**Table of mean nearest-neighbour distance and density: crystals that contain nitrogen**

The table collects calculated mean nearest-neighbour distance and density for 12 crystals that contain nitrogen. The method was MACE-MPA-0, and the program MACE. Note the difference in kind: the mean atomic mass comes from the formula, not from the calculations.

```
crystal	mean nearest-neighbour distance (Å)	density (g/cm³)	mean atomic mass (u)
CaCN2 (P6_3/mmc)	1.55	2.2	20.0
Sc3AlN4 (P-43m)	2.02	3.3	27.2
CrN (I4/mmm)	2.05	6.3	33.0
Al2Ga2PN3 (Amm2)	1.99	4.2	33.3
YSc2GaN4 (P4mm)	2.15	5.1	38.1
Sc2InN3 (C2/m)	2.25	5.7	41.1
Sc3GaIn2N6 (R3)	2.06	5.0	43.2
Al2In2PN3 (Pm)	2.07	4.9	44.6
Sr2N (R-3m)	2.61	3.5	63.1
ZrHf2MoN4 (P3m1)	2.25	10.6	75.0
Ta3V3N4 (P4mm)	2.08	11.4	75.2
In3As2N (P3m1)	2.43	5.7	84.7
```

There is a tendency for mean atomic mass and mean nearest-neighbour distance to go together: a higher mean atomic mass generally comes with a larger mean nearest-neighbour distance. Not every pair fits, however. For Ta3V3N4 and Sc2InN3 the mean atomic mass is 75.2 u and 41.1 u, and the mean nearest-neighbour distance is 2.08 Å and 2.25 Å, so the higher mean atomic mass here goes with the smaller mean nearest-neighbour distance.

Sc3GaIn2N6 and YSc2GaN4 also run against the tendency. Although the mean atomic mass of Sc3GaIn2N6 is higher (43.2 u, compared with 38.1 u for YSc2GaN4), its mean nearest-neighbour distance is smaller, at 2.06 Å as opposed to 2.15 Å. No crystal in the table exceeds Sr2N in mean nearest-neighbour distance, which reaches 2.61 Å there, and none falls below CaCN2, at 1.55 Å.